Calculations with PBE+D3(BJ) in the unnamed plane-wave code provided the mean nearest-neighbour distance, density and band gap of 10 crystals that contain oxygen, which are presented in the following table.

<table>
<tr><th>crystal</th><th>mean nearest-neighbour distance (Å)</th><th>density (g/cm³)</th><th>band gap (eV)</th></tr>
<tr><td>SnPbO2 (P2_1/m)</td><td>2.2059</td><td>7.85</td><td>0.5</td></tr>
<tr><td>ZnSn3O4 (Fmm2)</td><td>2.0812</td><td>5.89</td><td>1.2</td></tr>
<tr><td>NbO2 (CdI2 type)</td><td>2.0734</td><td>5.50</td><td>0.0</td></tr>
<tr><td>ZnSnO3 (R-3)</td><td>2.0402</td><td>6.63</td><td>1.4</td></tr>
<tr><td>ZrSn3O8 (I-42m)</td><td>2.0309</td><td>6.86</td><td>1.8</td></tr>
<tr><td>ZrHfSi2O8 (C2/m)</td><td>1.7883</td><td>5.01</td><td>2.7</td></tr>
<tr><td>NaTi2HO5 (Cm)</td><td>1.7138</td><td>3.24</td><td>0.2</td></tr>
<tr><td>CrO3 (Ama2)</td><td>1.6203</td><td>2.82</td><td>2.0</td></tr>
<tr><td>AlHO2 (Cmc2_1)</td><td>1.4485</td><td>3.11</td><td>5.5</td></tr>
<tr><td>LiGeH3O3 (Pna2_1)</td><td>1.4103</td><td>2.70</td><td>3.6</td></tr>
</table>

With a density of 7.85 g/cm³, SnPbO2 stands at the top of the set. LiGeH3O3 stands at the bottom, with 2.70 g/cm³. Crystals with a higher density tend to have a larger mean nearest-neighbour distance as well, although the trend is not without exceptions.

ZrSn3O8 and ZnSn3O4 go against this tendency. ZrSn3O8 has the higher density of the two (6.86 g/cm³ against 5.89 g/cm³). Yet its mean nearest-neighbour distance is smaller: 2.0309 Å against 2.0812 Å. The mean density is 6.81 g/cm³ for the 4 entries that contain tin and 3.73 g/cm³ for all other entries.

With PBE+D3(BJ), calculated band gaps tend to fall below the measured values.